Each row is one of 15 films that contain tellurium. The columns hold the ionisation energy and band gap. We calculated them in VASP with PBEsol.

| crystal | crystal structure | film | ionisation energy (eV) | band gap (eV) |
|---|---|---|---|---|
| Pb2Bi2Te5(010) | Cm | 9.5 Å | 4.79 | 0.26 |
| Ag2Te(010) | P2_1/c | 4.4 Å | 4.25 | 0.26 |
| GeSn4Te4Se(11-20) | R3m | 8.7 Å | 4.54 | 0.47 |
| Zn5Si5Te2C5S3(11-20) | – | 8 Å, Te at the surface | 4.53 | 0.62 |
| Hg5Te4Se(010) | Cm | 6.8 Å | 4.97 | 0.72 |
| LiSbTe2(10-10) | P-3m1 | 7.4 Å | 5.02 | 0.93 |
| Mg6Te5Se(10-10) | P-3m1 | 7.1 Å | 4.22 | 0.93 |
| Sn3Te2Se(11-20) | P-3m1 | 4.4 Å | 4.71 | 0.96 |
| CdPbTe2(11-20) | R-3m | 4.4 Å | 4.93 | 1.00 |
| LiGaTe2(11-20) | R3m | 6.5 Å | 5.41 | 1.04 |
| Bi2Sb2Te3Se3(010) | C2/m | 4.2 Å | 4.79 | 1.30 |
| Pb5TeSe2S2(100) | I4mm | 4.3 Å | 4.83 | 1.49 |
| ZnTe(110) | zinc blende | 17.2 Å | 5.11 | 1.57 |
| AlCuTe2(11-20) | P3m1 | 4.2 Å | 5.23 | 1.76 |
| Mg2Zn2Te3S(010) | Cm | 10.6 Å | 5.51 | 2.03 |

Mg2Zn2Te3S(010) has the highest ionisation energy in the table, at 5.51 eV. Mg6Te5Se(10-10) has the lowest ionisation energy, at 4.22 eV. In most cases a larger band gap goes with a higher ionisation energy. The tendency does not always hold. For Mg6Te5Se(10-10) the band gap is 0.93 eV, for Pb2Bi2Te5(010) it is 0.26 eV. The ionisation energy of Mg6Te5Se(10-10) is 4.22 eV, which is lower than the 4.79 eV of Pb2Bi2Te5(010). The same happens with Bi2Sb2Te3Se3(010) and LiSbTe2(10-10). Bi2Sb2Te3Se3(010) has a larger band gap than LiSbTe2(10-10) (1.30 eV vs. 0.93 eV). But the ionisation energy of Bi2Sb2Te3Se3(010) is lower: 4.79 eV vs. 5.02 eV.